**Crystals of space group P2/m that contain aluminium: band gaps**

The data set covers 13 crystals of space group P2/m that contain aluminium. Their band gaps are computed values, from PBE calculations run in SIESTA 5.4.2. Structures were taken as relaxed with PBEsol prior to the calculations reported here. Please note that the mean atomic mass is fixed by the formula alone and is not one of the calculated quantities.

```
crystal       mean atomic mass (u)  band gap (eV)
MgAl                            26          0.000
YSc2Al3N6                       29          0.725
Sc2AlGaN4                       30          0.950
Sc4Al3InN8                      30          0.784
Al7Co                           31          0.000
GaAlN2                          31          1.715
YSc2AlN4                        33          0.231
Sc4Al2GaInN8                    33          0.839
Sc3AlInN5                       35          0.966
Sc4AlGa2InN8                    36          0.784
Al2CoNi                         43          0.000
Al2NiCu                         44          0.000
Al6Co2RhRu3                     57          0.000
```

No consistent link between mean atomic mass and band gap is apparent in these data. Taking only the 8 crystals that contain nitrogen, the mean band gap comes to 0.874 eV. The other crystals give a mean of 0.000 eV.

As is usual for PBE, the calculated band gaps here are likely to be smaller than measured values.